Density, electron mean free path at 300 K, product of resistivity and mean free path and phonon-limited resistivity at 300 K of crystals that contain scandium

For 12 crystals that contain scandium, the density, electron mean free path at 300 K, product of resistivity and mean free path and phonon-limited resistivity at 300 K below were calculated with r2SCAN using the unnamed plane-wave code.

| crystal | density (g/cm³) | electron mean free path at 300 K (nm) | resistivity × mean free path (×10⁻¹⁶ Ω m²) | resistivity from phonons at 300 K (μΩ cm) |
|---|---|---|---|---|
| ScAl3 (Cu3Au type) | 3.066 | 22.72 | 13.216 | 6 |
| ScB2 (P6/mmm) | 3.667 | 13.47 | 10.557 | 9 |
| MgScZn2 (Heusler) | 4.756 | 13.10 | 12.516 | 10 |
| MgScAg2 (Heusler) | 6.263 | 7.83 | 10.467 | 14 |
| ScPt3 (Cu3Au type) | 16.624 | 8.67 | 10.260 | 17 |
| ScSi2 (Cmcm) | 3.328 | 7.82 | 12.776 | 17 |
| Sc2AsS (R-3m) | 4.273 | 7.89 | 14.135 | 19 |
| ScNbC2 (R-3m) | 5.709 | 11.58 | 27.638 | 26 |
| La3ScO (Pm-3m) | 5.887 | 4.63 | 13.127 | 30 |
| Sc3InO (Pm-3m) | 5.062 | 4.70 | 14.778 | 33 |
| ScTiSi (P4/nmm) | 3.692 | 4.82 | 20.257 | 44 |
| ScTi5 (P-62m) | 4.303 | 2.86 | 16.037 | 59 |

The product of resistivity and mean free path ranges from 10.260 ×10⁻¹⁶ Ω m² for ScPt3 to 27.638 ×10⁻¹⁶ Ω m² for ScNbC2. As a rule, the product of resistivity and mean free path is larger where the phonon-limited resistivity at 300 K is higher. ScPt3 and ScAl3 run against the tendency. ScPt3 has the higher phonon-limited resistivity at 300 K, 17 μΩ cm against 6 μΩ cm, yet the smaller product of resistivity and mean free path, 10.260 ×10⁻¹⁶ Ω m² against 13.216 ×10⁻¹⁶ Ω m².